Table of elastic constant C11, shear modulus, longitudinal speed of sound and density of states near the Fermi level for crystals that contain nickel

The table lists elastic constant C11, shear modulus, longitudinal speed of sound and density of states near the Fermi level for 12 crystals that contain nickel, all calculated with PBEsol in VASP.

| crystal | structure | C11 (GPa) | shear modulus (GPa) | longitudinal speed of sound (km/s) | DOS within 0.2 eV of the Fermi level (states/eV per atom) |
|---|---|---|---|---|---|
| InNi2Cu | P4/mmm | 229.32 | 70.63 | 5.186 | 0.35 |
| Ni2Si | I4/mmm | 228.32 | 49.14 | 6.137 | 0.41 |
| Ni3Sb | Cu3Au type | 274.01 | 70.45 | 5.365 | 0.88 |
| InNiSb2 | P-4m2 | 101.55 | 7.39 | 3.187 | 0.45 |
| TaAlNi2 | Heusler | 252.26 | 60.92 | 5.285 | 0.58 |
| LiGa2Ni | Heusler | 134.02 | 53.72 | 5.045 | 0.24 |
| Ni3Ru | Cu3Au type | 347.65 | 109.21 | 6.260 | 1.77 |
| ZnNi3 | Cu3Au type | 244.78 | 73.68 | 5.669 | 1.04 |
| Al5CoNi4 | P4/mmm | 225.90 | 76.65 | 6.757 | 0.47 |
| In2NiCu2Au | P3m1 | 216.28 | 40.48 | 4.114 | 0.29 |
| NiPd | WC type | 298.90 | 64.41 | 5.210 | 1.95 |
| Al3InNi4 | Im-3m | 204.49 | 66.47 | 5.971 | 0.44 |

In most pairs of crystals, the one with the higher shear modulus also had the higher longitudinal speed of sound. Against this tendency, InNi2Cu had a higher shear modulus than Ni2Si (70.63 GPa and 49.14 GPa) but a lower longitudinal speed of sound (5.186 km/s and 6.137 km/s). Of the crystals listed, 4 contain indium. Their mean longitudinal speed of sound was 4.614 km/s, that of the others 5.716 km/s. Of the crystals listed, Al5CoNi4 had the highest longitudinal speed of sound, 6.757 km/s, and InNiSb2 the lowest longitudinal speed of sound, 3.187 km/s.